### Computed formation energy and density of states near the Fermi level for crystals of space group P-3m1 that contain silicon

For 7 crystals of space group P-3m1 that contain silicon, the formation energy and density of states near the Fermi level were obtained from LDA calculations in GPAW and are collected in the following table. The mean atomic mass is included for reference and is derived from the chemical formula rather than from the calculations.

\begin{tabular}{lrrr}
\hline
crystal & formation energy (eV/atom) & DOS within 0.2 eV of the Fermi level (states/eV per atom) & mean atomic mass (u) \\
\hline
Tl2PdSi2 & 0.144 & 0.350 & 114.3 \\
In2PdSi2 & 0.003 & 0.342 & 78.4 \\
Ga2PdSi2 & -0.028 & 0.264 & 60.4 \\
Al2PdSi2 & -0.100 & 0.306 & 43.3 \\
Co2RuSi6 & -0.504 & 0.343 & 43.0 \\
Co2PtSi6 & -0.567 & 0.249 & 53.5 \\
Co2NiSi6 & -0.590 & 0.215 & 38.3 \\
\hline
\end{tabular}

The density of states near the Fermi level ranges from 0.215 states/eV per atom for Co2NiSi6 to 0.350 states/eV per atom for Tl2PdSi2. A higher density of states near the Fermi level is generally accompanied by a higher formation energy, although the trend is not strict.

An exception is found for Co2RuSi6 and Ga2PdSi2. The density of states near the Fermi level of Co2RuSi6 is higher (0.343 states/eV per atom against 0.264 states/eV per atom), yet its formation energy is lower (-0.504 eV/atom against -0.028 eV/atom). No monotonic trend in the density of states near the Fermi level is observed down the group in the series Al2PdSi2 0.306 states/eV per atom, Ga2PdSi2 0.264 states/eV per atom, In2PdSi2 0.342 states/eV per atom, Tl2PdSi2 0.350 states/eV per atom. A similar density of states near the Fermi level does not imply a similar formation energy, as shown by In2PdSi2 (0.342 states/eV per atom, 0.003 eV/atom) and Co2RuSi6 (0.343 states/eV per atom, -0.504 eV/atom). The mean density of states near the Fermi level amounts to 0.316 states/eV per atom for the 4 crystals that contain palladium and to 0.269 states/eV per atom for the others.